Calculations with PET-OMat-S in UPET 0.3.1 gave the distance to the site's neighbours and change in volume per atom of the 9 point defects in crystals that contain tungsten listed here.

| crystal | crystal structure | defect | mean distance to neighbours (Å) | change in volume (%) |
|---|---|---|---|---|
| W2B | I4/mcm | Mn-doped, cell of 24 atoms | 2.73 | -1.536 |
| TiWBSe | P-6m2 | S-doped, cell of 32 atoms | 2.59 | -0.929 |
| Ti3WC4 | R-3m | 8.33% V | 2.14 | -0.636 |
| WP | WC type | 5.56% S | 2.47 | -0.015 |
| TaVWN3 | P-6 | 16.7% Nb | 2.16 | 0.119 |
| WO3 | P6/mmm | 16.7% Ag | 2.01 | 0.379 |
| TiAl4W | I-4m2 | Hf-doped, cell of 24 atoms | 2.86 | 1.389 |
| ZrAl6W | C2/m | 8.33% Sn, +1% biaxial strain in the (001) plane | 2.92 | 1.728 |
| Ti3Al2W3C4 | P-3m1 | 16.7% Hf | 2.23 | 2.077 |

Sorting the crystals by distance to the site's neighbours left their values of change in volume per atom without any clear pattern.